Crystals of three elements: formation energy and density of states near the Fermi level

For 6 crystals of three elements I calculated the formation energy and density of states near the Fermi level with PBE, using CP2K, and collected the results in the table below. Only the mean atomic mass is not a result of the calculations, since it is just the formula weight divided by the number of atoms.

\begin{tabular}{lrrr}
\hline
crystal & formation energy (eV/atom) & DOS within 0.2 eV of the Fermi level (states/eV per atom) & mean atomic mass (u) \\
\hline
TiNb2C3 (Immm) & -0.723 & 0.33 & 45.0 \\
Al3NiAg (R3m) & -0.052 & 0.49 & 49.5 \\
SrHfP6 (Cm) & -0.427 & 0.28 & 56.5 \\
NiAuSi4 (P4/mmm) & -0.020 & 0.39 & 61.3 \\
ZrCu6Mo (Pmm2) & 0.079 & 0.42 & 71.1 \\
Pt3IrGe4 (Pm) & -0.412 & 0.32 & 133.5 \\
\hline
\end{tabular}

As a rough rule, crystals with a higher density of states near the Fermi level here also tend to have a higher formation energy, though not in every case. Compare TiNb2C3 with SrHfP6. Although TiNb2C3 has the higher density of states near the Fermi level, 0.33 states/eV per atom against 0.28 states/eV per atom, its formation energy of −0.723 eV/atom is lower than that of SrHfP6, −0.427 eV/atom. In this set, Al3NiAg has the highest density of states near the Fermi level, 0.49 states/eV per atom, and SrHfP6 the lowest, 0.28 states/eV per atom.